Here, 15 films that contain oxygen are listed with their mean nearest-neighbour distance, band gap, electron affinity and surface energy. Each value was computed with LDA in Quantum ESPRESSO.

| crystal | crystal structure | film | mean nearest-neighbour distance (Å) | band gap (eV) | electron affinity (eV) | surface energy (J/m²) |
|---|---|---|---|---|---|---|
| ZnCdO2(11-20) | R3m | 8.3 Å | 1.9471 | 0.739 | 5.222 | 0.908 |
| ZrHfO4(010) | Pc | 10.0 Å | 2.0428 | 3.475 | 3.906 | 2.151 |
| MgSiO3(10-11) | R-3 | 3.9 Å | 1.7284 | 2.904 | 2.658 | 1.862 |
| RbScO2(11-20) | R-3m | 9.6 Å | 2.1891 | 2.568 | 1.282 | 1.017 |
| TiO2(001) | P4_2/mnm | 4.4 Å | 1.8478 | 1.427 | 4.213 | 2.376 |
| SiO2(001) | P4_12_12 | 5.1 Å | 1.5610 | 3.390 | 4.534 | 2.287 |
| SiSe2O6(010) | P2_1/c | 6.5 Å | 1.7533 | 2.482 | 4.814 | 1.184 |
| TiSiO4(010) | Cmmm | 6.2 Å | 1.7693 | 1.410 | 6.626 | 1.073 |
| ZnO(100) | P4_2/mnm | 5.6 Å | 1.8430 | 1.439 | 4.232 | 0.769 |
| ZrSO(001) | P2_13 | 11.3 Å | 2.1658 | 1.834 | 3.058 | 1.744 |
| SiGeO4(100) | Pmn2_1 | 6.9 Å | 1.7477 | 1.230 | 5.908 | 2.751 |
| Al2O3(100) | C2/m | 11.4 Å | 1.7782 | 4.508 | 2.686 | 0.899 |
| ZrO2(001) | P2_1/c | 5.2 Å | 1.9730 | 3.908 | 3.543 | 1.614 |
| Sr2HfTiO6(100) | I4/m | 5.5 Å | 1.9889 | 3.639 | 2.053 | 1.255 |
| Li2HfO3(100) | C2/m | 14.0 Å | 1.9722 | 4.161 | 2.120 | 0.724 |

The largest band gap in the table belongs to Al2O3(100) (4.508 eV). The smallest band gap belongs to ZnCdO2(11-20) (0.739 eV). The electron affinity and the band gap seem to move in opposite directions. There may be exceptions to this.

Comparing ZrO2(001) and RbScO2(11-20) shows an exception. The electron affinity is larger for ZrO2(001) (3.543 eV) than for RbScO2(11-20) (1.282 eV). The band gap, however, is larger for ZrO2(001) (3.908 eV) than for RbScO2(11-20) (2.568 eV). MgSiO3(10-11) has an electron affinity of 2.658 eV, and Al2O3(100) has 2.686 eV. These are nearly the same. Their values of band gap, 2.904 eV and 4.508 eV, are clearly different. The mean band gap differs between two groups. It is 3.758 eV for the 3 crystals that contain hafnium. It is 2.320 eV for the others.